Crystals that contain titanium: bulk modulus, formation energy and minimum optical phonon frequency

Here we collect the bulk modulus, formation energy and minimum optical phonon frequency of 11 crystals that contain titanium. The values come from calculations with PET-OMat-S, run in UPET.

```
crystal      structure  bulk modulus (GPa)  formation energy (eV/atom)  min. optical phonon at Γ (cm⁻¹)
TiIn2CoN4        P-6m2                 134                       -0.11                            47.81
TiTa2Co8W         P3m1                 209                       -0.18                           -35.91
Ti3Co4Cu          R-3m                 170                       -0.34                           120.33
TiPtSi4           R-3m                 121                       -0.36                            76.18
Hf2TiNiSi8          Pm                 110                       -0.38                            93.33
Ti3Ta3Al2C4      P-3m1                 177                       -0.74                            53.45
TiNb5CN5          P4mm                 279                       -1.01                            49.88
Ti6VC2N5           R3m                 265                       -1.42                           100.86
ZrTi3MoN5          R3m                 269                       -1.45                           109.12
HfTi6N7         I4/mmm                 268                       -1.77                            84.77
ZrHf2Ti2N5          Cm                 255                       -1.78                           124.75
```

The formation energy and the bulk modulus tend to move in opposite directions. A higher formation energy usually goes with a lower bulk modulus. An exception is TiNb5CN5. Its formation energy of -1.01 eV/atom is higher than the -1.78 eV/atom of ZrHf2Ti2N5. Its bulk modulus of 279 GPa is higher than the 255 GPa of ZrHf2Ti2N5. The table lists imaginary frequencies as negative numbers. Any such mode means the structure is not stable as given.